# Crystals of space group Cm: volume per atom, bulk modulus, Poisson's ratio and Young's modulus

The table below lists the volume per atom, bulk modulus, Poisson's ratio and Young's modulus of 14 crystals of space group Cm, all calculated with SevenNet-l3i5+D3(BJ) in SevenNet.

```
crystal       volume per atom (Å³)  bulk modulus (GPa)  Poisson's ratio  Young's modulus (GPa)
AlGa2InO6                   11.337               65.44            0.227                    107
Mg2Zn6TeSeS6                21.642               64.78            0.356                     56
Zn3CdHg2S6                  22.481               64.29            0.372                     49
Al3InSbAs3                  25.828               61.69            0.324                     65
ZrHf3N4Cl4                  16.955               58.61            0.300                     70
Mg8TeSeS6                   23.831               54.70            0.366                     44
Zn3CdHg2Se6                 25.916               54.25            0.384                     38
InCdAgSe3                   28.135               49.05            0.395                     31
Mo4Te3SeS4                  20.015               49.05            0.358                     42
MgCd2HgSe4                  28.266               48.13            0.382                     34
GaIn5Sb6                    33.958               39.84            0.360                     33
Hg3BiSbS2Cl8                26.576               28.54            0.351                     26
Ga3In5Te3Se5                30.066               24.57            0.316                     27
In6Te2Se3S                  26.927               23.81            0.296                     29
```

The Young's modulus ranges from 26 GPa for Hg3BiSbS2Cl8 up to 107 GPa for AlGa2InO6. There is a general tendency for the bulk modulus to be higher where the Young's modulus is higher, with some exceptions. ZrHf3N4Cl4 and Mg2Zn6TeSeS6 go against it. The Young's modulus of ZrHf3N4Cl4 is higher than that of Mg2Zn6TeSeS6 (70 GPa and 56 GPa), but the bulk modulus of ZrHf3N4Cl4 is lower: 58.61 GPa compared with 64.78 GPa. The 8 crystals that contain selenium have a mean Young's modulus of 38 GPa. The rest come to 58 GPa.